## Crystals of three elements: band gap and effective hole mass

Table 1 lists the band gap and effective hole mass of 13 crystals of three elements, calculated at the MGGAC level with VASP 6.6.1. Prior to these calculations, all structures were relaxed with HSE06. The mean atomic mass is not a calculated quantity but follows directly from the chemical formula.

| crystal | structure | band gap (eV) | hole mass (mₑ) | mean atomic mass (u) |
|---|---|---|---|---|
| YTaO4 | P2/c | 4.804 | 2.0 | 55.64 |
| LaAlO3 | R-3c | 4.679 | 1.6 | 42.78 |
| Ca2HfO4 | I4/mmm | 4.359 | 1.4 | 46.09 |
| Ca2SnO4 | I4/mmm | 4.189 | 1.3 | 37.55 |
| Si5SnN8 | Pm | 4.036 | 1.2 | 26.51 |
| Ca2ZrO4 | I4/mmm | 3.901 | 1.4 | 33.63 |
| SrCaO2 | P-3m1 | 3.729 | 0.9 | 39.92 |
| Ca2PbO4 | I4/mmm | 2.550 | 1.4 | 50.19 |
| Nb2MoO8 | Cmm2 | 1.857 | 2.3 | 37.25 |
| Ge2Bi2S5 | Cm | 1.084 | 0.5 | 80.39 |
| SrPbO2 | P-3m1 | 1.002 | 0.7 | 81.70 |
| Ge2Bi2Se5 | Cm | 0.812 | 0.4 | 106.45 |
| ScInS2 | P6_3/mmc | 0.753 | 0.3 | 55.97 |

The band gap ranges from 0.753 eV for ScInS2 to 4.804 eV for YTaO4. With few exceptions, the band gap is larger where the effective hole mass is larger. For Nb2MoO8 and Ca2SnO4, the trend does not hold: the effective hole mass is 2.3 mₑ for Nb2MoO8 and 1.3 mₑ for Ca2SnO4, whereas the band gap is 1.857 eV and 4.189 eV, respectively, so the band gap of Nb2MoO8 is smaller. Averaged over the 9 crystals that contain oxygen, the band gap is 3.452 eV. The remaining ones average 1.671 eV.